We calculated the minimum optical phonon frequency, Debye temperature and longitudinal speed of sound of 8 crystals of space group Pmmm using PET-OMat-S as implemented in UPET, and the results are collected in the following table.

| crystal | min. optical phonon at Γ (cm⁻¹) | elastic Debye temperature (K) | longitudinal speed of sound (km/s) |
|---|---|---|---|
| Sc2AlGaN4 | 41.2 | 828.67 | 9.07 |
| Co3Ni2IrRu2 | 119.5 | 451.31 | 5.57 |
| TaNbSi2 | -98.5 | 393.36 | 5.57 |
| AlCoNiPt | 119.8 | 368.00 | 4.99 |
| TiTaAlCo | 127.0 | 324.63 | 4.97 |
| HfTaSi2 | -72.4 | 323.05 | 4.76 |
| Co2PdPt | 91.2 | 363.71 | 4.53 |
| MnFePt2 | 94.8 | 323.70 | 4.42 |

The highest longitudinal speed of sound in the table is found for Sc2AlGaN4, at 9.07 km/s, and the lowest for MnFePt2, at 4.42 km/s. In general, a higher Debye temperature goes along with a higher longitudinal speed of sound in this set. For Co2PdPt and TiTaAlCo the tendency does not hold. With 363.71 K, the Debye temperature of Co2PdPt is higher than the 324.63 K of TiTaAlCo, yet its longitudinal speed of sound, 4.53 km/s, is lower than 4.97 km/s.

Negative entries among the phonon frequencies in this table stand for imaginary modes, and their presence means that the corresponding structure is unstable in this form.